## Band gap, bulk modulus and transverse speed of sound for crystals of three elements

The table lists band gap, bulk modulus and transverse speed of sound for 14 crystals of three elements, calculated with WC in Quantum ESPRESSO 7.5.

\begin{tabular}{lrrrr}
\hline
crystal & structure & band gap (eV) & bulk modulus (GPa) & transverse speed of sound (km/s) \\
\hline
Sc3SnC & Pm-3m & 0.0 & 108.8 & 4.22 \\
Y2PN & P4/mmm & 0.0 & 113.2 & 4.04 \\
ZrFe2Sn & Heusler & 0.0 & 189.8 & 3.41 \\
Sc3PbC & Pm-3m & 0.0 & 104.6 & 3.58 \\
Hg3PbTe4 & P-43m & 0.0 & 36.9 & 0.71 \\
SrSnO3 & cubic perovskite & 1.3 & 156.3 & 3.86 \\
SrTiO3 & cubic perovskite & 1.9 & 185.8 & 4.77 \\
TiGeO3 & cubic perovskite & 2.0 & 197.8 & 4.24 \\
SrZrO3 & cubic perovskite & 3.3 & 164.0 & 4.20 \\
RbAlO2 & Fd-3m & 3.4 & 94.9 & 3.33 \\
KZnF3 & cubic perovskite & 3.6 & 79.5 & 3.00 \\
SrHfO3 & cubic perovskite & 3.8 & 172.1 & 3.70 \\
CsAlO2 & Fd-3m & 4.4 & 98.3 & 3.12 \\
NaLiCl2 & P4/mmm & 5.4 & 29.1 & 2.90 \\
\hline
\end{tabular}

The transverse speed of sound is highest for SrTiO3, at 4.77 km/s, and lowest for Hg3PbTe4, at 0.71 km/s. A higher bulk modulus is mostly found in crystals whose transverse speed of sound is higher. The trend fails for Sc3SnC against ZrFe2Sn. Transverse speed of sound: 4.22 km/s and 3.41 km/s. Bulk modulus: 108.8 GPa and 189.8 GPa. So Sc3SnC has the higher transverse speed of sound, yet its bulk modulus is lower.